Calculated maximum atomic spin moment and change in volume per atom of gallium-doped crystals

Calculations with PBE+D3(BJ) in VASP gave the maximum atomic spin moment and change in volume per atom shown below for 6 gallium-doped crystals.

| crystal | crystal structure | defect | max. spin moment of an atom (μB) | change in volume (%) |
|---|---|---|---|---|
| VWS4 | P-6m2 | Ga-doped, cell of 24 atoms | 0.73 | 2.296 |
| MgCl2 | CdI2 type | Ga-doped, cell of 27 atoms | 0.39 | 1.145 |
| TiVS4 | P-3m1 | Ga-doped, −2.4% biaxial strain in the (0001) plane, cell of 24 atoms | 0.29 | 0.766 |
| Hg2SiO4 | Fddd | Ga-doped, cell of 28 atoms | 0.08 | −0.434 |
| PbI2 | CdI2 type | Ga-doped, −0.75% biaxial strain in the (0001) plane, cell of 27 atoms | 0.29 | −1.171 |
| ZnSn2O3 | P2_1/m | Ga-doped, cell of 24 atoms | 0.28 | −1.464 |

The maximum atomic spin moment and the change in volume per atom tend to rise together. Where the maximum atomic spin moment is larger, the change in volume per atom is mostly larger. Ga-doped PbI2 departs from the tendency relative to Ga-doped Hg2SiO4: a larger maximum atomic spin moment (0.29 μB against 0.08 μB) with a smaller change in volume per atom (−1.171 % against −0.434 %). The maximum atomic spin moment ranges from 0.08 μB for Ga-doped Hg2SiO4 to 0.73 μB for Ga-doped VWS4.